My calculations with PBEsol in the unnamed plane-wave code gave the maximum zone-centre phonon frequency without LO shift, elastic constant C33 and density of states near the Fermi level of the 12 crystals of three elements shown in the table.

```
crystal  structure  max. phonon at Γ, no LO shift (cm⁻¹)  C33 (GPa)  DOS within 0.2 eV of the Fermi level (states/eV per atom)
Co2AuSn     P4/mmm                                238.96      224.2                                                       0.80
ScInTe2       R-3m                                241.66       65.9                                                       0.23
NbNi2Rh     P4/mmm                                249.25      358.5                                                       0.49
Sm2TeS2      P-3m1                                254.10       69.9                                                       3.07
AlGaBi2       P3m1                                283.32       88.0                                                       0.05
ZnCuS2        P3m1                                328.87      157.8                                                       0.46
W6Si2Ge      P-62m                                381.28      339.8                                                       0.60
Zr2RuSi   P6_3/mmc                                392.91      209.4                                                       0.76
RuSiGe      P4/nmm                                451.29      359.3                                                       0.28
VW3N4        P-6m2                                589.76      795.3                                                       0.42
TaCrC2      P4/mmm                                674.42      628.2                                                       0.62
W2MoC3       P-6m2                                732.69      955.6                                                       0.18
```

Of all the crystals in the table, W2MoC3 has the highest maximum zone-centre phonon frequency without LO shift (732.69 cm⁻¹) and Co2AuSn the lowest (238.96 cm⁻¹). In general I found that a higher maximum zone-centre phonon frequency without LO shift goes together with a higher elastic constant C33, but not in every case. An example that breaks the pattern is Sm2TeS2 compared with Co2AuSn. Its maximum zone-centre phonon frequency without LO shift (254.10 cm⁻¹) is higher than that of Co2AuSn (238.96 cm⁻¹), and still its elastic constant C33 (69.9 GPa) is lower than the 224.2 GPa of Co2AuSn. Likewise, ZnCuS2 has a higher maximum zone-centre phonon frequency without LO shift than NbNi2Rh (328.87 cm⁻¹ and 249.25 cm⁻¹), while the elastic constant C33 I calculated for ZnCuS2, 157.8 GPa, is lower than the 358.5 GPa I got for NbNi2Rh. If I only take the 3 crystals that contain tungsten, the mean maximum zone-centre phonon frequency without LO shift is 567.91 cm⁻¹. The other crystals give a mean of 346.09 cm⁻¹.